### Density and volume per atom for a set of crystals that contain zirconium: calculated values

For 11 crystals that contain zirconium, the density and volume per atom were calculated with CHGNet 0.3.0 using the chgnet package. The results are collected in the following table. The mean atomic mass is obtained from the composition and does not depend on the calculations.

```
crystal	structure	mean atomic mass (u)	density (g/cm³)	volume per atom (Å³)
ZrHfMo4	F-43m	108.92	9.87	18.33
ZrRh	CsCl type	97.07	8.89	18.14
Zr2CoP	P2_1/m	68.09	6.78	16.67
Zr4Al3	P6/mmm	63.69	5.33	19.84
BaZrO3	I4/m	55.31	5.07	18.12
ZrNb3CN3	Pm	53.00	7.75	11.36
Zr2CN	P4/mmm	52.12	6.79	12.74
Zr2HfSnO8	Amm2	50.64	7.20	11.68
ZrHfGeO6	P3m1	48.70	7.63	10.60
Zr2SN2	P-3m1	48.50	5.35	15.06
ZrSO	half-Heusler	46.43	4.78	16.13
```

Of the crystals in the table, Zr4Al3 has the largest volume per atom at 19.84 Å³, and ZrHfGeO6 the smallest at 10.60 Å³. Crystals with a larger volume per atom tend to have a higher mean atomic mass as well, although the relation is not strict. The tendency does not hold for ZrSO and ZrNb3CN3: with 16.13 Å³ the volume per atom of ZrSO is larger than the 11.36 Å³ of ZrNb3CN3, while the mean atomic mass of ZrSO, 46.43 u, is lower than that of ZrNb3CN3, 53.00 u. The tendency likewise fails for Zr4Al3 relative to ZrRh. With values of 19.84 Å³ and 18.14 Å³, the volume per atom of Zr4Al3 is larger, whereas its mean atomic mass (63.69 u) is lower than that of ZrRh (97.07 u). Averaged over the 3 crystals that contain nitrogen, the volume per atom is 13.05 Å³. For the others, the average is 16.19 Å³. With a volume per atom of 18.33 Å³, ZrHfMo4 is close to BaZrO3 (18.12 Å³). Their mean atomic masses, however, are clearly different: 108.92 u for ZrHfMo4 and 55.31 u for BaZrO3.